For 8 tin-doped crystals, the distance to the site's neighbours and change in volume per atom were calculated with PBEsol in Quantum ESPRESSO 7.5, and the results are collected in the following table.

| crystal | crystal structure | defect | mean distance to neighbours (Å) | change in volume (%) |
|---|---|---|---|---|
| Na2CdPb | F-43m | Sn-doped, cell of 32 atoms | 3.2716 | 1.72 |
| In2AsP | R3m | Sn-doped, cell of 28 atoms | 2.6011 | 1.07 |
| Ga3PN2 | R3 | Sn-doped, cell of 24 atoms | 2.3356 | 3.01 |
| AlGaPN | P3m1 | Sn-doped, cell of 32 atoms | 2.1937 | 2.64 |
| Mn3O4 | I4_1/amd | Sn-doped, cell of 28 atoms | 2.1356 | 3.53 |
| GaInN2 | R3m | Sn-doped, cell of 28 atoms | 2.0685 | 0.62 |
| Li2NbCo3O8 | P6_3mc | Sn-doped, cell of 28 atoms | 2.0635 | 4.76 |
| BaTiO3 | R3m | Sn-doped, −3% biaxial strain in the (0001) plane, cell of 35 atoms | 2.0441 | 0.66 |

Among the crystals listed, Sn-doped Na2CdPb has the largest distance to the site's neighbours, at 3.2716 Å, whereas the smallest distance to the site's neighbours, 2.0441 Å, belongs to Sn-doped BaTiO3. No clear relation between the distance to the site's neighbours and the change in volume per atom can be discerned in this table. The crystals Sn-doped GaInN2 and Sn-doped Li2NbCo3O8 have nearly the same distance to the site's neighbours (2.0685 Å and 2.0635 Å), yet their changes in volume per atom differ clearly (0.62 % and 4.76 %).